# Notes on crystals that contain lead: bulk modulus, transverse speed of sound and volume per atom

The table lists 9 crystals that contain lead with their bulk modulus, transverse speed of sound and volume per atom. All values were calculated with MACE-MPA-0+D3(BJ) in MACE.

| crystal | structure | bulk modulus (GPa) | transverse speed of sound (km/s) | volume per atom (Å³) |
|---|---|---|---|---|
| Cs2Pb2Br5Cl | I4/mmm | 22 | 1.40 | 41.0 |
| Cs2Pb2Br3Cl3 | Fmmm | 22 | 1.49 | 39.3 |
| Cs2Pb2BrCl5 | I4/mmm | 23 | 1.58 | 37.6 |
| TiPbBi2O6 | R3 | 78 | 1.31 | 15.1 |
| Si2GePbO8 | C2 | 18 | 1.97 | 14.9 |
| PbZrO3 | cubic perovskite | 167 | 3.12 | 14.7 |
| Si3Pb3N8 | P-6 | 78 | 2.13 | 13.8 |
| Sr2TiPbO6 | Fm-3m | 143 | 3.36 | 13.6 |
| Zn2Cd2GePbO8 | Pmm2 | 132 | 2.39 | 12.9 |

The bulk modulus and the volume per atom tend to move in opposite directions. Where the bulk modulus is higher, the volume per atom is mostly smaller. Cs2Pb2BrCl5 is an exception. Its bulk modulus is higher than that of Si2GePbO8 (23 GPa against 18 GPa). Yet its volume per atom, 37.6 Å³, is larger than that of Si2GePbO8, 14.9 Å³. The bulk modulus spans a range from 18 GPa for Si2GePbO8 to 167 GPa for PbZrO3. Consider the 3 crystals that contain chlorine. Their mean bulk modulus is 22 GPa. The remaining crystals average 103 GPa.

Whether all of these crystals can be made is not shown by such calculations. Some of them are purely theoretical.